### Crystals of two elements: density and volume per atom

Below you'll find 8 crystals of two elements with their density and volume per atom. These are calculated values. The method was PET-MAD-S 1.6, run in UPET. Unlike the other columns, the mean atomic mass is fixed by the formula.

| crystal | density (g/cm³) | volume per atom (Å³) | mean atomic mass (u) |
|---|---|---|---|
| W4Mo3 (Fmm2) | 15.3 | 15.9 | 146 |
| La3In (Fm-3m) | 6.9 | 31.8 | 133 |
| Hf3N2 (R-3m) | 13.6 | 13.8 | 113 |
| NbZn2 (cubic Laves) | 8.4 | 14.8 | 75 |
| ZrS2 (fluorite) | 4.2 | 20.3 | 52 |
| Al2Mo (P4/mmm) | 4.4 | 19.0 | 50 |
| Si3Ge (R-3) | 3.4 | 19.0 | 39 |
| SiC3 (P3m1) | 3.3 | 8.0 | 16 |

There is no clear link between volume per atom and mean atomic mass among these crystals.